### Computed volume per atom, maximum zone-centre phonon frequency without LO shift and minimum optical phonon frequency for crystals that contain titanium

Below are 9 crystals that contain titanium. The volume per atom, maximum zone-centre phonon frequency without LO shift and minimum optical phonon frequency shown for them are PET-OMat-S results from UPET.

| crystal | volume per atom (Å³) | max. phonon at Γ, no LO shift (cm⁻¹) | min. optical phonon at Γ (cm⁻¹) |
|---|---|---|---|
| ZrTiGe2 (Pmmn) | 17.9 | 286.85 | -26.30 |
| HfTiSiGe (Pm) | 16.7 | 363.43 | 105.16 |
| TiGa2Ag (P4/mmm) | 16.4 | 241.52 | 106.20 |
| Ti2TaWSi4 (Pmm2) | 15.3 | 410.31 | 88.35 |
| Ti3Cu2Mo (P-3m1) | 14.9 | 236.94 | 93.83 |
| TiVCoSi2 (I-4m2) | 14.1 | 571.76 | -80.73 |
| TiNi6SiGe5 (P-6m2) | 13.1 | 400.50 | -55.91 |
| Ti2N (I4_1/amd) | 12.8 | 615.28 | 206.35 |
| Hf5TiN6 (P2/m) | 11.4 | 540.91 | 102.93 |

In the table, Ti2N has the highest maximum zone-centre phonon frequency without LO shift. That value is 615.28 cm⁻¹. At the other end sits Ti3Cu2Mo, with 236.94 cm⁻¹. The volume per atom and the maximum zone-centre phonon frequency without LO shift tend to go opposite ways. A larger volume per atom usually comes with a lower maximum zone-centre phonon frequency without LO shift. There can be exceptions. HfTiSiGe and Ti3Cu2Mo break the pattern. The volume per atom of HfTiSiGe is larger: 16.7 Å³ against 14.9 Å³. But its maximum zone-centre phonon frequency without LO shift is higher: 363.43 cm⁻¹ against 236.94 cm⁻¹.

The table lists the phonon frequencies. Any negative value in it is really an imaginary frequency. Where one shows up, the structure is not stable in this form. Whether all of these crystals can be made is a separate question. Calculations like these do not answer it. Some of the crystals exist only on paper.